The table covers 14 crystals that contain potassium. Its columns give the band gap, density and mean nearest-neighbour distance, computed with r2SCAN+rVV10 in VASP 6.6.1. Mean atomic mass comes from the chemical formula alone. No calculation was needed for it.

| crystal | structure | band gap (eV) | density (g/cm³) | mean nearest-neighbour distance (Å) | mean atomic mass (u) |
|---|---|---|---|---|---|
| KMgF3 | cubic perovskite | 8.37 | 3.2 | 2.140 | 24.08 |
| K2Te | antifluorite | 2.53 | 2.5 | 3.520 | 68.60 |
| K4TiO4 | P-1 | 3.72 | 2.7 | 2.188 | 29.81 |
| KF | rock salt | 6.92 | 2.6 | 2.640 | 29.05 |
| KNa3Br4 | Pm-3m | 4.79 | 3.2 | 3.042 | 53.46 |
| KZnF3 | cubic perovskite | 4.56 | 4.1 | 2.183 | 32.29 |
| KLaTe2 | R-3m | 1.92 | 4.7 | 3.313 | 108.30 |
| K2NaRhF6 | Fm-3m | 2.62 | 3.7 | 2.185 | 31.81 |
| K2PtC2 | P-3m1 | 1.02 | 4.2 | 2.092 | 59.46 |
| K2Al2Sb2O7 | P-3m1 | 3.72 | 3.7 | 1.948 | 37.51 |
| KMgBO3 | P6_3/mmc | 4.99 | 3.1 | 1.717 | 20.37 |
| KLuS2 | R-3m | 2.63 | 4.7 | 2.812 | 69.55 |
| KTaO3 | cubic perovskite | 2.59 | 7.0 | 2.159 | 53.61 |
| KHf2BiO6 | Fm-3m | 1.36 | 8.6 | 2.211 | 70.11 |

The largest band gap belongs to KMgF3, with 8.37 eV. The smallest band gap belongs to K2PtC2, with 1.02 eV. Here band gap and mean atomic mass mostly move in opposite directions. A larger band gap usually comes with a lower mean atomic mass.

Compare KNa3Br4 and K2NaRhF6. KNa3Br4 has the larger band gap, 4.79 eV against 2.62 eV. But its mean atomic mass, 53.46 u, is higher than the 31.81 u of K2NaRhF6. The mean band gap is 5.62 eV for the 4 crystals that contain fluorine, and 2.93 eV for the rest.

Calculations like these do not tell us whether every crystal here can be made. Some exist only on paper.